The following table contains minimum optical phonon frequency, transverse speed of sound and bulk modulus for 15 crystals of space group Cm that contain oxygen. The values were calculated with MACE at the MACE-MPA-0 level.

| crystal | min. optical phonon at Γ (cm⁻¹) | transverse speed of sound (km/s) | bulk modulus (GPa) |
|---|---|---|---|
| Mg3Al2SnO8 | 124 | 4.20 | 161 |
| Sc2TiGeO7 | 117 | 3.72 | 137 |
| Zn3Al2SnO8 | 91 | 3.35 | 164 |
| HfGe2SnO8 | 83 | 3.08 | 153 |
| Mg3CuO4 | 82 | 3.10 | 129 |
| HfIn2GeO7 | 79 | 2.56 | 111 |
| ScAlIn2O6 | 65 | 3.02 | 120 |
| Cd2MoSiO7 | 62 | 2.54 | 87 |
| LaLu3Y2O9 | 56 | 2.69 | 141 |
| Mg2Zn5CdO8 | 54 | 2.64 | 116 |
| MgZn3Cd3O7 | 50 | 2.27 | 104 |
| Ti2SnPb3O9 | 40 | 2.29 | 76 |
| CuSn5O6 | 38 | 1.36 | 28 |
| Cs2Na2Sb2O5 | 35 | 1.25 | 15 |
| Li2TaNbO6 | 33 | 2.46 | 136 |

Among the crystals listed, Mg3Al2SnO8 has the highest minimum optical phonon frequency, at 124 cm⁻¹, and Li2TaNbO6 the lowest, at 33 cm⁻¹. Crystals with a higher transverse speed of sound tend to have a higher minimum optical phonon frequency as well. An exception is formed by LaLu3Y2O9 and HfIn2GeO7: the transverse speed of sound of LaLu3Y2O9 (2.69 km/s) is higher than that of HfIn2GeO7 (2.56 km/s), yet its minimum optical phonon frequency (56 cm⁻¹) is lower than that of HfIn2GeO7 (79 cm⁻¹). Also inconsistent with the tendency are the values for Mg2Zn5CdO8 and Cd2MoSiO7. The minimum optical phonon frequency of Mg2Zn5CdO8 is lower (54 cm⁻¹ against 62 cm⁻¹), even though Mg2Zn5CdO8 has the higher transverse speed of sound (2.64 km/s against 2.54 km/s). Whether each of these crystals can actually be made is not shown by such calculations, and some are known only on paper.